Calculated values of formation energy and bulk modulus are given below for 12 crystals of space group Pmm2. All were obtained with PET-OMat-S in UPET.

| crystal | formation energy (eV/atom) | bulk modulus (GPa) |
|---|---|---|
| Ag2AuRu | 0.34 | 135.8 |
| InBAsP | 0.13 | 81.0 |
| CuIrWMo | -0.02 | 257.2 |
| LuHfNbAl | -0.03 | 90.7 |
| GaAuAsP | -0.04 | 68.1 |
| MnCoNi4Pt2 | -0.13 | 179.5 |
| AlGaIn2Sb2As2 | -0.19 | 47.2 |
| TiNbW2Si4 | -0.22 | 167.6 |
| Na4Cr4As3P | -0.27 | 42.2 |
| HfTiCuSb3 | -0.30 | 90.9 |
| Ta2Nb2CN2 | -0.84 | 276.7 |
| BaTiH2S2 | -0.90 | 73.6 |

- At the ends of the range of the bulk modulus stand Ta2Nb2CN2 (276.7 GPa) and Na4Cr4As3P (42.2 GPa).
- No consistent tendency linking the bulk modulus to the formation energy is observed in the table.
- Among the 4 crystals that contain arsenic, the bulk modulus averages 59.6 GPa, against 159.0 GPa among the others.